Listed below are 10 crystals of space group P2_1 with their mean nearest-neighbour distance and density. These are calculated values, obtained with PET-OMat-S in UPET.

| crystal | mean nearest-neighbour distance (Å) | density (g/cm³) |
|---|---|---|
| SiGeN2O | 1.7070 | 3.651 |
| WMoO6 | 1.8209 | 5.500 |
| NbMnSi2 | 2.4190 | 5.964 |
| CoAsP | 2.2707 | 6.328 |
| MnAlFeAs | 2.3737 | 6.756 |
| ZrHfTi2N2 | 2.1496 | 7.681 |
| PdRuSi2 | 2.4673 | 8.113 |
| CoReSi2 | 2.3408 | 9.869 |
| CoPtSi2 | 2.3754 | 10.045 |
| MgAlPt2 | 2.5953 | 11.796 |

There is a general tendency for the density to be higher where the mean nearest-neighbour distance is larger. For NbMnSi2 and ZrHfTi2N2 the tendency is reversed. The mean nearest-neighbour distance is 2.4190 Å for NbMnSi2 and 2.1496 Å for ZrHfTi2N2, while the density is 5.964 g/cm³ and 7.681 g/cm³, so that the density of NbMnSi2 is lower despite its larger mean nearest-neighbour distance. Of the crystals in the table, MgAlPt2 has the largest mean nearest-neighbour distance, at 2.5953 Å, and SiGeN2O has the smallest mean nearest-neighbour distance, at 1.7070 Å.